**Calculated density and volume per atom for crystals of space group Fm-3m**

The workflow computed density and volume per atom for 10 crystals of space group Fm-3m. It used MACE-MPA-0 as the method and MACE 0.3.16 as the program. The results are collected in the following table. The column for mean atomic mass does not come from the calculations. It is derived from the formula of each crystal.

```
crystal    mean atomic mass (u)  density (g/cm³)  volume per atom (Å³)
NaCd3                     90.06             6.41                  23.3
LaGdB12                   30.42             4.95                  10.2
Sr2MgTeO6                 42.31             5.45                  12.9
MgSc6CdC2                 43.05             3.76                  19.0
NaSr2IO6                  42.11             5.04                  13.9
Nb3Au                    118.92            10.92                  18.1
Ba2YbRuO6                 64.48             7.27                  14.7
Li3As                     23.94             2.73                  14.6
Ba2CaIrO6                 60.30             6.62                  15.1
K2CuSbBr6                 74.29             3.74                  33.0
```

The volume per atom and the mean atomic mass mostly rise together. Where the volume per atom is larger, the mean atomic mass is usually higher too. The tendency does not hold for every pair. For MgSc6CdC2, the volume per atom is larger than for Ba2YbRuO6 (19.0 Å³ and 14.7 Å³), but the mean atomic mass is lower (43.05 u and 64.48 u). Of all crystals in the table, K2CuSbBr6 has the largest volume per atom, with 33.0 Å³. LaGdB12 has the smallest, with 10.2 Å³.